## Calculated substitution energy and density of states near the Fermi level of phosphorus-doped crystals

The table lists the substitution energy and density of states near the Fermi level of 8 phosphorus-doped crystals, calculated with PBEsol in Quantum ESPRESSO.

```
crystal,crystal structure,defect,substitution energy (eV),DOS within 0.4 eV of the Fermi level (states/eV per atom)
Ti2N,I4_1/amd,"P-doped, cell of 30 atoms",3.80,0.51
ZrHfCN,R3m,"P-doped, cell of 32 atoms",3.09,0.26
WMo3N4,P-3m1,"P-doped, cell of 32 atoms",1.95,0.41
TaNbC,P3m1,"P-doped, cell of 27 atoms",1.40,0.41
NbC,I4/mmm,"P-doped, +1.6% biaxial strain in the (001) plane, cell of 32 atoms",0.79,0.35
Ge3C,P-4m2,"P-doped, cell of 32 atoms",-1.28,0.15
Al3InC3,P-6m2,"P-doped, cell of 28 atoms",-1.68,0.24
Mg2Ag2CO,R3m,"P-doped, −0.8% biaxial strain in the (0001) plane, cell of 24 atoms",-2.35,0.25
```

The highest density of states near the Fermi level in the table belongs to P-doped Ti2N (0.51 states/eV per atom), the lowest to P-doped Ge3C (0.15 states/eV per atom). Crystals with a higher density of states near the Fermi level mostly have a higher substitution energy as well, though not without exception. The tendency does not hold for P-doped TaNbC and P-doped ZrHfCN. With 0.41 states/eV per atom against 0.26 states/eV per atom, P-doped TaNbC leads in density of states near the Fermi level, while its substitution energy of 1.40 eV is lower than the 3.09 eV of P-doped ZrHfCN. A mean density of states near the Fermi level of 0.39 states/eV per atom holds for the 3 crystals that contain nitrogen, and a mean of 0.28 states/eV per atom for all others. Defect energies are for neutral defects, with atoms exchanged with the pure elements.